**On the effective hole mass, minimum direct gap and mean nearest-neighbour distance of crystals of three elements**

We calculated the effective hole mass, minimum direct gap and mean nearest-neighbour distance of 15 crystals of three elements with PBEsol, running Quantum ESPRESSO 7.5, and the values are set out in the table below.

```
crystal         structure  hole mass (mₑ)  minimum direct gap (eV)  mean nearest-neighbour distance (Å)
V2PbO6               Pnma           1.675                      2.1                               1.8059
ZrTi3O8             I-42m           1.393                      2.6                               1.8948
LiCoO2               R-3m           3.802                      0.9                               1.9519
ZnCr2O4          I4_1/amd           2.333                      1.2                               1.9603
TiZnN2               P3m1           0.406                      1.4                               1.9721
Y3AlO6                 Cm           2.792                      3.9                               2.0101
AgAu3O2              R-3m           0.307                      1.1                               2.0724
Mg4CdO5            I4/mmm           0.613                      2.8                               2.0893
Sc5GaN6             P-6m2           0.310                      1.5                               2.1080
Al6P5N               P31m           0.427                      1.6                               2.1708
MgSnN2               R-3m           0.930                      2.1                               2.2265
YAgS2                P3m1           0.558                      2.1                               2.5299
LiGaTe2             I-42d           0.321                      1.7                               2.6486
NaSrP              P4/nmm           0.175                      0.3                               2.7951
CsSnCl3  cubic perovskite           0.064                      0.6                               2.9899
```

Where the mean nearest-neighbour distance was larger, the effective hole mass was mostly smaller. An exception was found in YAgS2 and AgAu3O2. Although the mean nearest-neighbour distance was larger for YAgS2 (2.5299 Å) than for AgAu3O2 (2.0724 Å), the effective hole mass of YAgS2 was larger: 0.558 mₑ against 0.307 mₑ.

A similar mean nearest-neighbour distance did not mean a similar effective hole mass. The crystals TiZnN2 and Y3AlO6 had a mean nearest-neighbour distance of 1.9721 Å and 2.0101 Å, but an effective hole mass of 0.406 mₑ and 2.792 mₑ. The largest mean nearest-neighbour distance in the table was that of CsSnCl3, 2.9899 Å, and the smallest was that of V2PbO6, 1.8059 Å.